This table covers 8 crystals of space group P-43m. For each, it gives the minimum optical phonon frequency and shear modulus. We calculated them with PBEsol in GPAW 26.7.0.

```json
[
  {"crystal": "Si7Ge", "min. optical phonon at Γ (cm⁻¹)": 109.8, "shear modulus (GPa)": 60},
  {"crystal": "Si3Ge5", "min. optical phonon at Γ (cm⁻¹)": 81.1, "shear modulus (GPa)": 54},
  {"crystal": "TaSi3Ge4", "min. optical phonon at Γ (cm⁻¹)": 54.1, "shear modulus (GPa)": 23},
  {"crystal": "K4SnS4", "min. optical phonon at Γ (cm⁻¹)": 47.3, "shear modulus (GPa)": 9},
  {"crystal": "Mg3Ag2Se4", "min. optical phonon at Γ (cm⁻¹)": 39.8, "shear modulus (GPa)": 13},
  {"crystal": "Ba4GeBr4", "min. optical phonon at Γ (cm⁻¹)": 35.2, "shear modulus (GPa)": 2},
  {"crystal": "Si5C3", "min. optical phonon at Γ (cm⁻¹)": 238.8, "shear modulus (GPa)": 112},
  {"crystal": "Cd3HgSe4", "min. optical phonon at Γ (cm⁻¹)": 28.2, "shear modulus (GPa)": 15}
]
```

In most cases, a higher minimum optical phonon frequency comes with a higher shear modulus. K4SnS4 and Cd3HgSe4 break the pattern. The minimum optical phonon frequency is 47.3 cm⁻¹ for K4SnS4 and 28.2 cm⁻¹ for Cd3HgSe4. The shear modulus is 9 GPa for K4SnS4 and 15 GPa for Cd3HgSe4, so that of K4SnS4 is lower. We can split the table in two. The 4 crystals that contain silicon average 62 GPa in shear modulus. The others average 10 GPa.